## Computed values of maximum gap near the Fermi level and distance to the site's neighbours for point defects in crystals that contain tin

The table below lists the maximum gap near the Fermi level and distance to the site's neighbours of 11 point defects in crystals that contain tin, calculated with PBE in GPAW.

| crystal | crystal structure | defect | max. gap near the Fermi level (eV) | mean distance to neighbours (Å) |
|---|---|---|---|---|
| GeSn2Te2Se | P3m1 | Ga-doped, cell of 24 atoms | 0.29 | 3.1339 |
| Ge2Sn4Te5Se | P3m1 | Ag-doped, cell of 36 atoms | 0.46 | 3.1194 |
| SnSe2 | – | 4.17% Br, sheet | 0.73 | 2.9786 |
| Cu2ZnSnSe4 | I-42m | Ag-doped, cell of 32 atoms | 0.46 | 2.6176 |
| ZrSnS4 | – | 25% Ga, sheet | 0.57 | 2.6058 |
| Si4SnC5 | P3m1 | Bi-doped, cell of 40 atoms | 0.26 | 2.2494 |
| SnO2 | – | 14.3% In, sheet | 2.59 | 2.1848 |
| SiGeSnN4 | Cm | Sb-doped, cell of 28 atoms | 0.86 | 2.1120 |
| SiGeSn2O8 | Pm | 25% Al | 1.79 | 1.9379 |
| GeSn2N4 | Pm | 12.5% Al | 0.80 | 1.9243 |
| SnC7 | P-43m | Al-doped, cell of 32 atoms | 1.51 | 1.8341 |

The distance to the site's neighbours ranges from 1.8341 Å for Al-doped SnC7 to 3.1339 Å for Ga-doped GeSn2Te2Se. The maximum gap near the Fermi level and the distance to the site's neighbours tend to move in opposite directions: where the maximum gap near the Fermi level is larger, the distance to the site's neighbours is mostly smaller. Comparing SnSe2 with 4.17% Br with Bi-doped Si4SnC5 gives a counterexample. The maximum gap near the Fermi level is larger for SnSe2 with 4.17% Br (0.73 eV against 0.26 eV), while the distance to the site's neighbours is larger (2.9786 Å against 2.2494 Å).